### Table of mean nearest-neighbour distance and density of states near the Fermi level for sheets that contain tungsten

Below are the mean nearest-neighbour distance and density of states near the Fermi level of 9 sheets that contain tungsten, all calculated with r2SCAN in VASP 6.6.1.

```
crystal   mean nearest-neighbour distance (Å)  DOS within 0.2 eV of the Fermi level (states/eV per atom)
NbW3SeS7                               2.4213                                                      0.298
WSnSeS3                                2.4638                                                      0.266
TaWSe2S2                               2.4645                                                      0.392
ReWTe3S                                2.5386                                                      0.325
WSnSe4                                 2.5785                                                      0.292
NbWTe3S                                2.5961                                                      0.620
ReWTe4                                 2.6948                                                      0.314
VWTe4                                  2.7157                                                      0.419
TiWTe4                                 2.7412                                                      0.722
```

Looking at density of states near the Fermi level, TiWTe4 comes out highest at 0.722 states/eV per atom and WSnSeS3 lowest at 0.266 states/eV per atom. On the whole, the mean nearest-neighbour distance rises with the density of states near the Fermi level in this table. TaWSe2S2 doesn't follow this. Its density of states near the Fermi level is higher than that of WSnSe4 (0.392 states/eV per atom against 0.292 states/eV per atom), yet its mean nearest-neighbour distance, 2.4645 Å, is smaller than the 2.5785 Å of WSnSe4. A mean density of states near the Fermi level of 0.312 states/eV per atom holds for the 4 crystals that contain selenium, compared with 0.480 states/eV per atom for the others.